# Distance to the site's neighbours, substitution energy and change in volume per atom in a set of boron-doped crystals

Here we look at 10 boron-doped crystals. Their distance to the site's neighbours, substitution energy and change in volume per atom were calculated with PBE in the unnamed code and are given in the table.

| crystal | crystal structure | defect | mean distance to neighbours (Å) | substitution energy (eV) | change in volume (%) |
|---|---|---|---|---|---|
| Si3Ge3N8 | Cc | B-doped, cell of 28 atoms | 1.6314 | 0.6 | -4.2 |
| Si4GeC3 | P-43m | B-doped, cell of 64 atoms | 1.8654 | 1.5 | -1.2 |
| MgNi3C | Pm-3m | B-doped, cell of 35 atoms | 1.9572 | -0.6 | 0.6 |
| SiGeO4 | Cmmm | B-doped, cell of 48 atoms | 1.9870 | 5.0 | 0.9 |
| Mn3O4 | I4_1/amd | B-doped, cell of 28 atoms | 2.0238 | 4.5 | -3.4 |
| Si2GeC | P3m1 | B-doped, cell of 48 atoms | 2.0766 | -1.0 | 1.0 |
| Si | diamond | B-doped, cell of 54 atoms | 2.0971 | 0.9 | -1.7 |
| Ge | diamond | B-doped, cell of 54 atoms | 2.1782 | 1.0 | -2.4 |
| Si2GeSn | R3m | B-doped, cell of 28 atoms | 2.2443 | 0.7 | -3.2 |
| Al4Cu3 | C2/m | B-doped, cell of 35 atoms | 2.6677 | 1.7 | -0.6 |

We see no clear link between the distance to the site's neighbours and the substitution energy among these crystals. Each defect is neutral, and its energy is computed for atoms exchanged with the pure elements.